Here are the calculated change in volume per atom, substitution energy and distance to the site's neighbours of 12 point defects in crystals that contain molybdenum. Method: PBE+D3(BJ), run in VASP 6.6.1.

```
crystal	crystal structure	defect	change in volume (%)	substitution energy (eV)	mean distance to neighbours (Å)
MoSnS4	P-6m2	Nb-doped, cell of 24 atoms	0.5	-1.17	2.488
Mo4TeSe5S2	P3m1	P-doped, cell of 36 atoms	-0.5	1.47	2.423
MoSeS	P-6m2	Sb-doped, cell of 36 atoms	0.6	1.88	2.791
ReMoSeS3	P3m1	Sb-doped, −3% biaxial strain in the (0001) plane, cell of 24 atoms	0.3	0.20	2.813
WMo3S8	Imm2	Sb-doped, cell of 24 atoms	3.6	5.46	2.528
WMoSe3S	P3m1	Ta-doped, cell of 36 atoms	0.4	-0.77	2.508
Mo4SeS7	P3m1	Re-doped, cell of 48 atoms	-0.6	1.63	2.457
W3MoTe8	Pmm2	Br-doped, cell of 24 atoms	-0.6	0.25	2.607
Mo2TeS3	P3m1	Re-doped, cell of 24 atoms	0.2	1.80	2.397
TaMoS4	P-6m2	Nb-doped, −1.2% biaxial strain in the (0001) plane, cell of 24 atoms	-0.2	-0.42	2.437
MoTeS	P-3m1	Sb-doped, cell of 24 atoms	-0.7	0.68	2.771
WMoSe2S2	P-6m2	Sc-doped, cell of 24 atoms	1.9	0.08	2.501
```

There is no clear trend between distance to the site's neighbours and change in volume per atom among these crystals. Defect energies are for neutral defects, with atoms exchanged with the pure elements.